## Crystals of four elements: calculated minimum direct gaps

For 9 crystals of four elements I computed the minimum direct gaps with PBEsol. The calculations were carried out in Quantum ESPRESSO 7.5, and the table summarizes the results. Before these calculations, I had relaxed all structures with PBE. I obtained the mean atomic mass from the chemical formula alone, not from the calculations.

```
crystal             minimum direct gap (eV)  mean atomic mass (u)
Pb8Te3Se3S2 (Pmm2)                      0.6                   146
Ba3Ti2PbO9 (Amm2)                       1.7                    57
Hf2TiGeO8 (P-4m2)                       1.3                    50
SrCaZr2O6 (Amm2)                        3.9                    41
Ca2ZrSnO6 (P4/mmm)                      2.9                    39
KCa4AsO3 (P-6m2)                        1.6                    36
LaSc2AlO6 (R3)                          4.2                    35
SiGeN2O (Cm)                            3.7                    29
CaSnB2O6 (R-3)                          3.9                    28
```

At 4.2 eV, the minimum direct gap of LaSc2AlO6 is the largest in the table. The smallest minimum direct gap, 0.6 eV, belongs to Pb8Te3Se3S2. On the whole, the mean atomic mass falls as the minimum direct gap rises: where the minimum direct gap is larger, the mean atomic mass is mostly lower. This does not hold for SrCaZr2O6 and KCa4AsO3. Although SrCaZr2O6 has the larger minimum direct gap (3.9 eV against 1.6 eV), its mean atomic mass (41 u) is higher than that of KCa4AsO3 (36 u).